**Results for the formation energy and lattice parameter a of crystals of space group R3m that contain phosphorus**

For 16 crystals of space group R3m that contain phosphorus, the formation energy and lattice parameter a were computed at the PW91 level with SIESTA 5.4.2. The values are given in the table.

\begin{tabular}{lrr}
\hline
crystal & formation energy (eV/atom) & a (Å) \\
\hline
BaZrPCl & -1.43 & 4.038 \\
Al2PN & -0.78 & 3.500 \\
Al4Ga3As2P5 & -0.54 & 3.963 \\
Ga8SbAs2P5 & -0.34 & 4.021 \\
Ga3In2P5 & -0.32 & 4.041 \\
AlBP2 & -0.31 & 3.563 \\
GaInAsP & -0.27 & 4.155 \\
In2AsP & -0.25 & 4.313 \\
Ga8SbP5N2 & -0.22 & 3.821 \\
GaBP2 & -0.19 & 3.570 \\
Al3In2Sb4P & -0.19 & 4.431 \\
In2SbP & -0.14 & 4.470 \\
In5Sb4P & -0.13 & 4.617 \\
Ga3In2Sb4P & -0.12 & 4.444 \\
InBP2 & 0.11 & 3.710 \\
B7Sb4P3 & 0.16 & 3.549 \\
\hline
\end{tabular}

The extremes of the lattice parameter a were 4.617 Å for In5Sb4P and 3.500 Å for Al2PN. No clear relation between the formation energy and the lattice parameter a was found in this table. A mean lattice parameter a of 3.598 Å was found for the 4 crystals that contain boron, and one of 4.151 Å for the rest.